Crystals that contain silver: density and formation energy

The following table gathers 15 crystals that contain silver, together with their density and formation energy as calculated at the SevenNet-0 level in SevenNet 0.13.0. Keep in mind that the mean atomic mass needs no calculation at all: the formula alone determines it.

```
crystal              density (g/cm³)  formation energy (eV/atom)  mean atomic mass (u)
AgAu (R-3m)                     14.0                       -0.04                152.42
NiAg4PdSn2 (Pm)                  9.8                       -0.08                104.25
NiCu2Ag (F-43m)                  9.3                        0.20                 73.41
Ag2Au2TeSe (Amm2)                9.0                       -0.02                136.04
ErAgSO (I-4m2)                   7.5                       -1.54                 80.80
NaAg4Sb2 (R-3m)                  7.3                       -0.14                 99.71
BaAg2O2 (I4_1/amd)               6.6                       -1.18                 77.01
Ag3AsO4 (P-43n)                  6.3                       -0.66                 57.82
Ag2HgSiTeSe2O (Cm)               6.0                       -0.45                 93.24
AgSbF4 (R-3m)                    5.4                       -1.81                 50.94
CaAgOF (P4/nmm)                  5.2                       -1.95                 45.74
K2AgBi (Cmcm)                    4.5                       -0.36                 98.76
MgAg2GeSe2S2 (Fmm2)              4.5                       -0.49                 66.84
Cs2AgBiCl6 (Fm-3m)               4.0                       -1.44                 79.54
KNa2Ti2AgO6 (C2)                 3.7                       -2.22                 32.06
```

The formation energy ranges from -2.22 eV/atom for KNa2Ti2AgO6 up to 0.20 eV/atom for NiCu2Ag. There is a general tendency in the table for the formation energy to increase as the mean atomic mass increases. You can see an exception in K2AgBi and NiCu2Ag: K2AgBi has the higher mean atomic mass of the two, 98.76 u compared with 73.41 u, and still its formation energy (-0.36 eV/atom) is lower than that of NiCu2Ag (0.20 eV/atom).